A table of elastic constant C33 and volume per atom for crystals of space group P-42m

For 14 crystals of space group P-42m I computed the elastic constant C33 and volume per atom with PET-OMat-S in UPET 0.3.1. The table gives the results.

```
crystal       C33 (GPa)  volume per atom (Å³)
GeSnC14          571.00                 7.646
GeSnC6           490.73                 9.594
ScGaB2N4         425.86                 9.155
Al2GaInN4        237.23                12.142
ScAl2InN4        234.57                12.838
YAl2GaN4         215.21                12.715
AlGa2AsN4        187.13                12.462
Y2ScGaN4         151.34                15.667
Si14GeSn         136.94                21.386
Zn3Al5Au4         97.83                18.757
Zn2CdHgS4         81.20                23.182
Cu2AuAsSe4        73.83                23.590
Zn2CdHgTe4        52.41                32.941
NaLi2CuMoSe4      48.33                24.997
```

As a tendency, the crystals whose volume per atom is larger have a lower elastic constant C33. This does not hold for ScAl2InN4 and AlGa2AsN4. With 12.838 Å³ against 12.462 Å³, ScAl2InN4 has the larger volume per atom, yet its elastic constant C33 is higher: 234.57 GPa against 187.13 GPa. GeSnC14 has the highest elastic constant C33 in the table (571.00 GPa), and NaLi2CuMoSe4 has the lowest elastic constant C33 (48.33 GPa).